The table lists the effective electron mass and band gap of 11 crystals that contain sulfur, calculated with GLLB-SC in GPAW. All structures had been relaxed with rev-vdW-DF2 prior to these calculations. The column of mean atomic mass is derived from the formula alone.

| crystal | electron mass (mₑ) | mean atomic mass (u) | band gap (eV) |
|---|---|---|---|
| Ge4Sn4Te2Se5S (Pm) | 0.29 | 90 | 0.93 |
| Sn4TeSeS2 (Pm) | 0.25 | 93 | 0.73 |
| Ge4TeSeS2 (Pc) | 0.33 | 70 | 0.97 |
| BiSbSe2S (Cm) | 0.21 | 104 | 0.88 |
| PdPtSe2S2 (Pc) | 0.47 | 87 | 0.61 |
| Sn2Pb2Se3S (Pm) | 0.22 | 115 | 1.43 |
| Mo4Te2Se3S3 (Pm) | 0.58 | 81 | 1.11 |
| GeSnBi4S8 (C2/m) | 0.26 | 92 | 1.19 |
| ScGe2SbS5 (P3m1) | 0.75 | 52 | 1.24 |
| GePbSeS (Pm) | 0.38 | 98 | 1.25 |
| Mo4TeSe4S3 (Pm) | 0.66 | 77 | 1.06 |

Crystals with a larger effective electron mass tend to have a lower mean atomic mass. The trend does not hold for PdPtSe2S2 and Ge4TeSeS2. Although the effective electron mass of PdPtSe2S2 is larger (0.47 mₑ versus 0.33 mₑ), its mean atomic mass, 87 u, is higher than that of Ge4TeSeS2, 70 u.